We look at 7 crystals that contain silicon in this table. The effective hole mass, shear modulus and Debye temperature were calculated with PBEsol, using VASP 6.6.1. No calculation is behind the mean atomic mass. You can read it off the formula.

```
crystal,mean atomic mass (u),hole mass (mₑ),shear modulus (GPa),elastic Debye temperature (K)
LiCdAgSiSe4 (I-4),71.40,0.876,15.2,203.99
Cd2MoSiO7 (Cm),41.90,3.314,32.0,351.31
Ti3SiC4 (P-43m),27.47,1.240,47.1,518.49
HfSiSn2O8 (Cmm2),47.67,1.647,110.9,586.70
NaLiSi4N6 (Cm),18.86,2.362,116.8,938.15
SiGe3C4 (P-43m),36.75,0.464,159.5,796.37
SiC7 (P-43m),14.02,0.413,342.4,1723.27
```

The Debye temperature spans a range from 203.99 K for LiCdAgSiSe4 to 1723.27 K for SiC7. Compare the Debye temperature with the shear modulus. On the whole, a higher Debye temperature comes with a higher shear modulus. Compare NaLiSi4N6 with SiGe3C4. The Debye temperature is 938.15 K for NaLiSi4N6 and 796.37 K for SiGe3C4. By the tendency, you would expect the opposite of what we find: the shear modulus of NaLiSi4N6 is lower, 116.8 GPa against 159.5 GPa. The mean Debye temperature is 1012.71 K for the 3 crystals that contain carbon. It is 520.04 K for all the others.